### Worked example: density of states near the Fermi level and net spin moment per atom for films that contain cobalt

This exercise uses calculated data for 10 films that contain cobalt. The table gives density of states near the Fermi level and net spin moment per atom, obtained with r2SCAN in VASP. The crystal structures were relaxed beforehand with PBE.

```
crystal            crystal structure                     film  DOS within 0.2 eV of the Fermi level (states/eV per atom)  net moment per atom (μB)
Fe3Co2Pt(110)                 P4/mmm                    5.9 Å                                                        0.6                       2.2
Fe2CoNi2(100)                      –   7 Å, Co at the surface                                                        0.9                       1.9
Co3Ni2RhIr2(100)                   –  10 Å, Rh at the surface                                                        1.0                       1.3
CoAg(10-10)                     R-3m                    3.9 Å                                                        0.7                       1.0
Al2Co3Ge(100)                      –   8 Å, Ge at the surface                                                        0.6                       0.7
AlCoAg(11-20)                   P3m1                    7.0 Å                                                        0.4                       0.6
AlCoCu(110)             half-Heusler                    5.9 Å                                                        0.5                       0.5
Al3Co5Cu5Sn2(100)                  –   7 Å, Sn at the surface                                                        0.6                       0.5
CoAuSe4(010)                  P2_1/c                   12.0 Å                                                        0.4                       0.2
Al2CoRh(110)                  P4/mmm                    8.3 Å                                                        0.3                       0.1
```

The density of states near the Fermi level ranges from 0.3 states/eV per atom for Al2CoRh(110) to 1.0 states/eV per atom for Co3Ni2RhIr2(100). So Co3Ni2RhIr2(100) has the highest value, and Al2CoRh(110) has the lowest. Compare any two crystals in the table. In most cases, the one with the larger net spin moment per atom also has the higher density of states near the Fermi level. An example against the trend is Fe3Co2Pt(110) compared with Co3Ni2RhIr2(100). With 2.2 μB against 1.3 μB, Fe3Co2Pt(110) has the larger net spin moment per atom. Its density of states near the Fermi level, however, is lower: 0.6 states/eV per atom against 1.0 states/eV per atom. Some crystals here contain aluminium, namely 5 of them. Their density of states near the Fermi level averages 0.5 states/eV per atom. The rest average 0.7 states/eV per atom.